**Films that contain silicon: work function and density of states near the Fermi level**

With LDA in Quantum ESPRESSO 7.5, we calculate the work function and density of states near the Fermi level of 9 films that contain silicon and list them below. The structures come from an earlier relaxation with r2SCAN.

| crystal | crystal structure | film | work function (eV) | DOS within 0.2 eV of the Fermi level (states/eV per atom) |
|---|---|---|---|---|
| BaSi2(10-11) | CdI2 type | 11.6 Å | 3.2 | 0.452 |
| Sc2AlSi2(100) | P4/mbm | 13.1 Å | 3.8 | 0.483 |
| MgIr2Si(110) | Heusler | 8.4 Å | 4.8 | 0.499 |
| NiSi2P3(100) | Imm2 | 5.2 Å | 5.4 | 0.502 |
| TiPtSi2(100) | Pmn2_1 | 4.0 Å | 4.8 | 0.576 |
| BaAlSi(11-20) | P-6m2 | 8.6 Å | 3.4 | 0.619 |
| BaSi(100) | Cmcm | 12.3 Å | 3.1 | 0.681 |
| TiSi(010) | Cmmm | 12.3 Å | 3.8 | 0.711 |
| ZrSi(001) | Pnma | 5.3 Å | 4.2 | 1.057 |

Here the work function gives no clear guide to the density of states near the Fermi level. ZrSi(001) has the highest density of states near the Fermi level in the table, 1.057 states/eV per atom, and BaSi2(10-11) has the lowest density of states near the Fermi level, 0.452 states/eV per atom.